## Crystals that contain gallium: volume per atom, density and band gap

Using LDA in VASP 6.6.1, volume per atom, density and band gap were calculated for 20 crystals that contain gallium, and the table gives the results. The mean atomic mass is not a result of the calculations but follows directly from the formula. LDA usually gives volumes slightly smaller than measured, and so densities slightly too high.

| crystal | volume per atom (Å³) | mean atomic mass (u) | density (g/cm³) | band gap (eV) |
|---|---|---|---|---|
| TaGaCd2Bi4 (Pmm2) | 33.36 | 164 | 8.16 | 0.000 |
| Ga2IrRu (P4/mmm) | 13.27 | 108 | 13.54 | 0.000 |
| AlGa4Bi3P2 (R3m) | 26.15 | 99 | 6.32 | 0.000 |
| GaInTeSe (P-6m2) | 28.46 | 98 | 5.71 | 0.000 |
| GaIn2SbAs2 (P3m1) | 27.66 | 95 | 5.71 | 0.000 |
| HfZn2Ga (P4/mmm) | 15.22 | 95 | 10.34 | 0.000 |
| AlGa4Sb5 (R3m) | 28.01 | 91 | 5.42 | 0.209 |
| GaIn2As3 (Imm2) | 25.59 | 87 | 5.67 | 0.000 |
| AlGaIn2SbAs3 (Pmm2) | 26.16 | 84 | 5.34 | 0.168 |
| Ga4Sb2AsP (Ama2) | 24.12 | 79 | 5.41 | 0.000 |
| GaB2SbAs2 (P3m1) | 17.65 | 60 | 5.69 | 0.185 |
| Ga7AsP6 (R3m) | 19.96 | 53 | 4.45 | 1.174 |
| Ba2GaFeO4F2 (I4/mmm) | 12.36 | 50 | 6.75 | 0.000 |
| La2TiGaO6 (P4/mmm) | 11.49 | 49 | 7.10 | 0.000 |
| Ga3InN4 (Cm) | 12.03 | 48 | 6.55 | 1.164 |
| Al2GaSbN2 (P3m1) | 15.01 | 46 | 5.04 | 0.000 |
| Ga2Cd3SiO8 (Cm) | 11.42 | 45 | 6.57 | 0.766 |
| Al2GaAsN2 (Imm2) | 13.42 | 38 | 4.67 | 0.000 |
| Sc3Ga2N5 (C2/m) | 10.32 | 34 | 5.54 | 0.998 |
| Al5GaN6 (P4/mmm) | 8.30 | 24 | 4.81 | 2.758 |

- The volume per atom and the mean atomic mass tend to rise together: a crystal whose volume per atom is larger usually has a higher mean atomic mass.
- Compare AlGaIn2SbAs3 with Ga2IrRu: AlGaIn2SbAs3 has the larger volume per atom, 26.16 Å³ against 13.27 Å³, and still its mean atomic mass (84 u) is lower than that of Ga2IrRu (108 u).
- TaGaCd2Bi4 shows the largest volume per atom here (33.36 Å³), Al5GaN6 the smallest (8.30 Å³).
- The volume per atom hardly separates Ga2IrRu (13.27 Å³) from Al2GaAsN2 (13.42 Å³). Their mean atomic mass, however, does: 108 u for Ga2IrRu and 38 u for Al2GaAsN2.